Calculations with CHGNet 0.3.0 in the chgnet package supplied the minimum optical phonon frequency and density for the 14 crystals that contain molybdenum listed here. No calculation was needed for the mean atomic mass, which is fixed by the composition of each crystal.

| crystal | min. optical phonon at Γ (cm⁻¹) | mean atomic mass (u) | density (g/cm³) |
|---|---|---|---|
| ZrMoO5 (I4mm) | -131.05 | 38 | 3.17 |
| NbMoO5 (I4mm) | -145.06 | 38 | 3.34 |
| Li2TiMoO6 (P4/mmm) | -252.90 | 25 | 3.61 |
| CsInWMoO8 (P3m1) | -42.77 | 55 | 4.12 |
| Nb2MoO8 (Cmm2) | -116.03 | 37 | 4.22 |
| MoTe2O9 (Cmmm) | -177.48 | 41 | 4.49 |
| W2MoO9 (P-3m1) | -202.35 | 51 | 5.86 |
| W3MoO12 (Pmm2) | -86.11 | 52 | 6.02 |
| Re2MoO9 (P4/mmm) | -123.44 | 51 | 6.12 |
| Hf2TiMoO8 (Cm) | -47.77 | 52 | 6.22 |
| TiAg2MoO6 (P4/mmm) | -213.83 | 46 | 6.24 |
| Hf2TiMoO8 (P-42m) | 82.55 | 52 | 8.02 |
| Mo2C (Pbcn) | 67.53 | 68 | 8.95 |
| WMo (Cmmm) | 80.12 | 140 | 14.45 |

The spread in minimum optical phonon frequency is bounded by Li2TiMoO6, at -252.90 cm⁻¹, and Hf2TiMoO8 (P-42m), at 82.55 cm⁻¹. There is a general tendency for the mean atomic mass to be higher where the minimum optical phonon frequency is higher. One departure from the rule concerns Nb2MoO8 and W2MoO9. Although Nb2MoO8 has the higher minimum optical phonon frequency (-116.03 cm⁻¹, compared with -202.35 cm⁻¹), its mean atomic mass of 37 u is lower than the 51 u of W2MoO9.

In the table of phonon frequencies, a negative value stands for an imaginary frequency. Its presence means that the structure is not stable in this form.